# Maximum atomic spin moment, formation energy and volume per atom of crystals that contain platinum from calculation

For 14 crystals that contain platinum, we calculated the maximum atomic spin moment, formation energy and volume per atom with PBE+U, using VASP. The results are given below. The column of mean atomic mass is determined by the formula, not by the calculations.

\begin{tabular}{lrrrrr}
\hline
crystal & structure & max. spin moment of an atom (μB) & mean atomic mass (u) & formation energy (eV/atom) & volume per atom (Å³) \\
\hline
Nb2V2PtO9 & Cmc2\_1 & 1.88 & 45 & -2.302 & 11.6 \\
Nb3VPt4O13 & R3m & 0.22 & 63 & -1.759 & 13.6 \\
Sr3MnPtO6 & R-3c & 4.58 & 55 & -2.465 & 14.3 \\
EuPt4B & P6/mmm & 6.70 & 157 & -0.649 & 16.9 \\
EuPt2PC & Cmcm & 6.66 & 117 & -0.272 & 17.0 \\
RbMnPtF5 & Imma & 4.66 & 54 & -2.407 & 17.2 \\
Gd6Fe7Pt16 & Fm-3m & 6.97 & 154 & -0.668 & 17.5 \\
Eu2Sc2Pt7Si2 & Pbam & 6.68 & 140 & -0.966 & 18.2 \\
GdPtSi2 & Immm & 6.91 & 102 & -0.957 & 18.4 \\
GdPt2Ge & Pnma & 6.90 & 155 & -0.978 & 18.9 \\
La5Gd2Pt16 & I-42m & 6.90 & 180 & -1.054 & 20.7 \\
EuPt2S3 & P4\_12\_12 & 6.74 & 106 & -1.164 & 23.5 \\
EuCdPt & Pnma & 6.73 & 153 & -0.704 & 24.3 \\
Eu2InPt2 & C2/c & 6.74 & 162 & -0.840 & 25.0 \\
\hline
\end{tabular}

Gd6Fe7Pt16 has the largest maximum atomic spin moment in the table, and Nb3VPt4O13 has the smallest maximum atomic spin moment. Where the volume per atom is larger, the maximum atomic spin moment is usually larger too. The trend does not hold for EuCdPt and Gd6Fe7Pt16. Although the volume per atom of EuCdPt is larger (24.3 Å³ compared with 17.5 Å³), its maximum atomic spin moment is smaller, at 6.73 μB against 6.97 μB. A second exception is found for Eu2InPt2 and GdPtSi2. Eu2InPt2 has the larger volume per atom of the two (25.0 Å³ against 18.4 Å³), yet its maximum atomic spin moment is smaller than that of GdPtSi2 (6.74 μB against 6.91 μB). The 3 crystals that contain oxygen have a mean maximum atomic spin moment of 2.23 μB, compared with 6.60 μB for the others.